### Films that contain tungsten compared by work function and density of states near the Fermi level

For 11 films that contain tungsten, the work function and density of states near the Fermi level listed here come from calculations with PBE, carried out in CP2K. These calculations started from structures already relaxed with PBEsol.

```
crystal,crystal structure,film,work function (eV),DOS within 0.2 eV of the Fermi level (states/eV per atom)
TaWO4(110),I4_1md,9.8 Å,4.9,0.28
WSiC2(11-20),P6_3mc,4.6 Å,4.7,0.32
WMo2N3(11-20),P-6m2,5.7 Å,4.4,0.41
Hf3W2C5(001),–,"12 Å, W at the surface",3.9,0.52
RhWS2O2(010),Cmmm,16.0 Å,5.6,0.67
HfWC(11-20),P3m1,7.7 Å,3.4,0.69
Ta2WSi6(001),C222,6.5 Å,4.1,0.77
TaNbW2Si8(010),Cmm2,4.0 Å,4.5,0.87
Nb2W(001),Fmmm,13.7 Å,4.5,0.89
WPb2(0001),P6_222,7.6 Å,4.2,1.19
Ta2WMo2(010),Fmmm,4.6 Å,4.8,1.21
```

At one end of the range stands Ta2WMo2(010), whose density of states near the Fermi level of 1.21 states/eV per atom is the highest here. At the other end is TaWO4(110), with 0.28 states/eV per atom. The work function and the density of states near the Fermi level show no clear connection in this table. A mean density of states near the Fermi level of 0.51 states/eV per atom for the 3 crystals that contain carbon stands against 0.79 states/eV per atom for all the others.